**Table of mean nearest-neighbour distances for crystals that contain cobalt**

This log entry collects the mean nearest-neighbour distances of 16 crystals that contain cobalt, calculated at the MEAM level in LAMMPS 22 Jul 2025. For reference, the mean atomic mass is read off the formula rather than calculated.

| crystal | mean nearest-neighbour distance (Å) | mean atomic mass (u) |
|---|---|---|
| Al4Co3 (Cm) | 2.4088 | 41 |
| Fe5Co3 (C2/m) | 2.4407 | 57 |
| Mn2FeCo (P4mm) | 2.4621 | 56 |
| Al2CoNi (P2/m) | 2.4621 | 43 |
| Fe4Co3Ni (Im-3m) | 2.4701 | 57 |
| Fe3Co (P4/mmm) | 2.4707 | 57 |
| MnFe5CoNi (P4/mmm) | 2.4727 | 56 |
| Fe3Co3Ni4 (P4mm) | 2.4806 | 58 |
| FeCoNi (P3m1) | 2.4965 | 58 |
| Fe3CoNi8 (C2/m) | 2.5063 | 58 |
| MnFeCo3Ni3 (R-3m) | 2.5087 | 58 |
| Co5Pd3 (Pm) | 2.5307 | 77 |
| Co7Pd3 (P3m1) | 2.5348 | 73 |
| CoCu3 (R-3m) | 2.5353 | 62 |
| AlCo (Imma) | 2.5856 | 43 |
| CoPt (R-3m) | 2.6780 | 127 |

Set side by side, mean atomic mass and mean nearest-neighbour distance mostly move in the same direction, a higher mean atomic mass going with a larger mean nearest-neighbour distance. An exception is Fe3Co3Ni4 against AlCo. Its mean atomic mass is higher (58 u against 43 u), yet its mean nearest-neighbour distance is smaller (2.4806 Å against 2.5856 Å). Looking down the mean nearest-neighbour distance column, the values run from 2.4088 Å for Al4Co3 to 2.6780 Å for CoPt.